**Point defects in crystals that contain oxygen: maximum atomic spin moment and maximum gap near the Fermi level**

The table lists the maximum atomic spin moment and maximum gap near the Fermi level of 9 point defects in crystals that contain oxygen. All values were calculated with PBE in VASP 6.6.1. The geometries come from an earlier relaxation with PBEsol.

| crystal | crystal structure | defect | max. spin moment of an atom (μB) | max. gap near the Fermi level (eV) |
|---|---|---|---|---|
| Li2AlGaO4 | C2/m | Cd-doped, cell of 32 atoms | 0.116 | 3.98 |
| Ge2N2O | Cmc2_1 | N vacancy, cell of 29 atoms | 0.172 | 1.28 |
| ScSbO4 | I-4 | 6.25% F | 0.227 | 1.72 |
| ZrHfTi2O8 | Pm | H interstitial, cell of 25 atoms | 0.305 | 2.94 |
| MgZnO2 | R-3m | N-doped, cell of 28 atoms | 0.323 | 2.18 |
| In2CdO4 | spinel | In vacancy, cell of 27 atoms | 0.377 | 0.90 |
| W3MoO12 | P4 | N-doped, cell of 32 atoms | 0.417 | 0.27 |
| Y2SiGeO7 | Cm | Y vacancy, cell of 32 atoms | 0.459 | 3.95 |
| Mg2SiGeO6 | R3 | Ge vacancy, cell of 39 atoms | 0.470 | 3.86 |

The Ge vacancy in Mg2SiGeO6 has the largest maximum atomic spin moment in the table, 0.470 μB. Cd-doped Li2AlGaO4 has the smallest maximum atomic spin moment, 0.116 μB. In this table the maximum gap near the Fermi level and the maximum atomic spin moment show no clear relation.